Listed here are 6 crystals of space group P6_3/mmc that contain nitrogen and their lattice parameter a, band gap and density, each value calculated by Quantum ESPRESSO with AM05.

| crystal | a (Å) | band gap (eV) | density (g/cm³) |
|---|---|---|---|
| MoN | 2.83 | 0.000 | 9.4 |
| TaN | 2.90 | 0.000 | 15.3 |
| Zr2RuN | 3.17 | 0.000 | 8.4 |
| ScN | 3.69 | 0.358 | 3.7 |
| YN | 3.99 | 0.630 | 5.1 |
| LaN | 4.27 | 0.251 | 6.0 |

- Band gap tends to be smaller where density is higher.
- YN and ScN go against this: YN has the higher density (5.1 g/cm³ against 3.7 g/cm³) but the larger band gap (0.630 eV against 0.358 eV).
- Band gap is not monotonic down the group (ScN 0.358 eV, YN 0.630 eV, LaN 0.251 eV).